**Computed band gap and electronic permittivity for crystals that contain nitrogen**

For 6 crystals that contain nitrogen, the band gap and electronic permittivity given here were obtained from LDA calculations carried out with Quantum ESPRESSO 7.5. The crystal structures used here had been relaxed beforehand with r2SCAN. The column of mean atomic masses is taken from the formulas and does not come from the calculations.

```
crystal            band gap (eV)  mean atomic mass (u)  electronic relative permittivity
HfGe2N4 (I-42d)             2.58                 54.25                               7.1
CuSeCN (P6_3mc)             1.66                 42.13                               5.0
GaN (wurtzite)              1.95                 41.87                               5.8
Ge3N4 (I-43d)               1.93                 39.13                               5.7
CuCSN (P6_3mc)              1.93                 30.41                               4.9
AlN (zinc blende)           3.22                 20.49                               4.6
```

The electronic permittivity and the mean atomic mass tend to rise together: where the electronic permittivity is higher, the mean atomic mass is mostly higher too. GaN and CuSeCN go against this: GaN has the higher electronic permittivity of the two (5.8 against 5.0), yet its mean atomic mass is lower (41.87 u against 42.13 u). At one end of the range stands HfGe2N4, whose electronic permittivity of 7.1 is the highest in the table, and at the other end AlN, with 4.6. With LDA, calculated band gaps tend to fall below the measured values.